The table lists 6 crystals that contain niobium with their volume per atom and density, calculated with PBE in the unnamed code.

\begin{tabular}{lrr}
\hline
crystal & volume per atom (Å³) & density (g/cm³) \\
\hline
ZrNbAlN3 (I4mm) & 10.636 & 6.59 \\
NbVN2 (P-6m2) & 9.837 & 7.25 \\
Ta3Nb2VN6 (P3) & 11.194 & 10.68 \\
HfNbW2C3 (R3m) & 12.335 & 12.98 \\
Nb2C (Fd-3m) & 14.229 & 7.70 \\
Ba2ScNbO6 (P4/mmm) & 14.294 & 5.91 \\
\hline
\end{tabular}

HfNbW2C3 has the highest density (12.98 g/cm³) and Ba2ScNbO6 the lowest density (5.91 g/cm³). No clear relation between the density and the volume per atom is seen in this table. The density follows from the mean atomic mass (in u) divided by the volume per atom (in Å³), multiplied by 1.6605 to obtain g/cm³. It is not shown by these calculations that all of the crystals can be made. Some exist only on paper.